**Crystals of space group I-4m2 compared by c-axis lattice thermal conductivity at 300 K and mean nearest-neighbour distance**

For 10 crystals of space group I-4m2 we calculated the c-axis lattice thermal conductivity at 300 K and mean nearest-neighbour distance with PBEsol, running VASP, and the results are summarised below.

| crystal | c-axis lattice thermal conductivity at 300 K (W/(m K)) | mean nearest-neighbour distance (Å) |
|---|---|---|
| Ga3AsP2 | 29.3 | 2.38 |
| In3AsP2 | 25.4 | 2.57 |
| Be8Se5S3 | 58.5 | 2.14 |
| Ga5In3Sb8 | 10.8 | 2.69 |
| AlIn2AsP2 | 11.3 | 2.48 |
| Al2In3Sb5 | 5.8 | 2.75 |
| MgZn2Te3 | 7.5 | 2.66 |
| Al3AsP2 | 30.8 | 2.39 |
| Mg3SeS2 | 9.1 | 2.47 |
| Cd3TeS2 | 3.1 | 2.59 |

- The mean nearest-neighbour distance generally runs against the c-axis lattice thermal conductivity at 300 K: where one is higher, the other is usually smaller.
- One exception is In3AsP2, whose c-axis lattice thermal conductivity at 300 K of 25.4 W/(m K) is higher than the 9.1 W/(m K) of Mg3SeS2, whilst its mean nearest-neighbour distance, 2.57 Å, is larger than 2.47 Å.
- At the top end, Be8Se5S3 reaches a c-axis lattice thermal conductivity at 300 K of 58.5 W/(m K), and at the bottom end Cd3TeS2 has 3.1 W/(m K).